We list below the change in volume per atom, distance to the site's neighbours and density of states near the Fermi level of 12 point defects in crystals that contain titanium. None of these numbers is measured: all come from PBEsol calculations run in the unnamed plane-wave code.

| crystal | crystal structure | defect | change in volume (%) | mean distance to neighbours (Å) | DOS within 0.4 eV of the Fermi level (states/eV per atom) |
|---|---|---|---|---|---|
| Ti7TaC4 | R3m | Nb-doped, cell of 48 atoms | 0.0 | 2.139 | 0.572 |
| Ti2N | I4_1/amd | S-doped, cell of 30 atoms | 3.4 | 2.232 | 0.501 |
| TiB | Pnma | W-doped, cell of 32 atoms | -0.5 | 2.354 | 0.487 |
| Ti5VO10 | Amm2 | 10% N | -1.0 | 1.983 | 0.448 |
| TiN | rock salt | S-doped, cell of 32 atoms | 3.8 | 2.312 | 0.402 |
| ZrTiN2 | P2/m | B-doped, cell of 32 atoms | 1.1 | 2.245 | 0.361 |
| ZrHfTiN3 | P3m1 | Sn-doped, cell of 24 atoms | 1.6 | 2.238 | 0.356 |
| Ti4Si5Ge3 | C2 | Sb-doped, cell of 36 atoms | 1.4 | 2.768 | 0.345 |
| TiTaSi2Ge2 | C2 | Nb-doped, cell of 36 atoms | 0.0 | 2.882 | 0.308 |
| Ti4AlRu5 | P4/mmm | 25% Hf | 3.5 | 2.885 | 0.302 |
| Ti2Si3Ge | P2 | 25% Nb | 1.0 | 2.707 | 0.291 |
| ZrTi3Si8 | Amm2 | 4.17% Ge | 0.6 | 2.532 | 0.289 |

Of all the crystals in the table, Ti4AlRu5 with 25% Hf has the largest distance to the site's neighbours, 2.885 Å, and Ti5VO10 with 10% N the smallest, 1.983 Å. The density of states near the Fermi level and the distance to the site's neighbours tend to move in opposite directions: crystals with a higher density of states near the Fermi level usually have a smaller distance to the site's neighbours. W-doped TiB and Sn-doped ZrHfTiN3 go against this. Although W-doped TiB has the higher density of states near the Fermi level of the two (0.487 states/eV per atom and 0.356 states/eV per atom), its distance to the site's neighbours of 2.354 Å is larger than the 2.238 Å of Sn-doped ZrHfTiN3.